# Crystals of space group Pmn2_1: calculated density and volume per atom

Calculations with PET-OMat-S in UPET 0.3.1 provided the density and volume per atom of 11 crystals of space group Pmn2_1, which are listed in the table below. The mean atomic mass in the table is not a calculated result but follows directly from the chemical formula.

```
crystal,density (g/cm³),volume per atom (Å³),mean atomic mass (u)
Hf2SiC,10.2,16.189,99.27
Pd2GeSn,9.2,18.215,101.05
MnCoB2,7.0,8.059,33.87
Ti2Ni2SiGe,6.4,13.590,52.31
TaVO5,5.5,13.384,44.56
AlAgSe2,4.7,25.701,73.20
AlInAsP,4.1,24.856,61.92
TiSiN,4.0,12.330,29.99
MgGeB2C,3.4,12.740,26.11
SiP2C,2.8,15.146,25.51
Li3PO4,2.4,9.916,14.47
```

A crystal with a higher density usually also has a higher mean atomic mass, with some exceptions. One counterexample is MnCoB2, whose density of 7.0 g/cm³ is higher than that of AlAgSe2 (4.7 g/cm³). Its mean atomic mass of 33.87 u is nevertheless lower than the 73.20 u found for AlAgSe2. AlAgSe2 is less dense than MnCoB2 even though its atoms are heavier. The reason is that they occupy more room, 25.701 Å³ per atom against 8.059 Å³ for MnCoB2. The density ranges from 2.4 g/cm³ for Li3PO4 to 10.2 g/cm³ for Hf2SiC.